The density and effective electron mass of crystals that contain oxygen, as calculated

Here are 10 crystals that contain oxygen with their density and effective electron mass, calculated with LDA using VASP.

\begin{tabular}{lrrr}
\hline
crystal & structure & density (g/cm³) & electron mass (mₑ) \\
\hline
BaSr5O6 & P-62m & 5.594 & 0.7 \\
GaPO4 & C222\_1 & 3.436 & 0.5 \\
Mg2Zn3O5 & Cm & 4.709 & 0.2 \\
ScInCu2O4 & P2/m & 5.690 & 0.7 \\
Y4ZrHfSi2O14 & Cm & 4.867 & 0.5 \\
YBiCl2O2 & P2\_1/m & 6.512 & 0.8 \\
Cr2O3 & R-3c & 5.695 & 6.2 \\
CsBiO2 & P4mm & 7.243 & 2.5 \\
BaCaZr2O6 & Fm-3m & 5.421 & 0.5 \\
MgP2O6 & C2/m & 3.126 & 0.5 \\
\hline
\end{tabular}

Broadly speaking, a crystal with a larger effective electron mass also has a higher density, but the pattern is not strict. Against this, MgP2O6 has a larger effective electron mass than Mg2Zn3O5 (0.5 mₑ against 0.2 mₑ), while its density is lower: 3.126 g/cm³ against 4.709 g/cm³.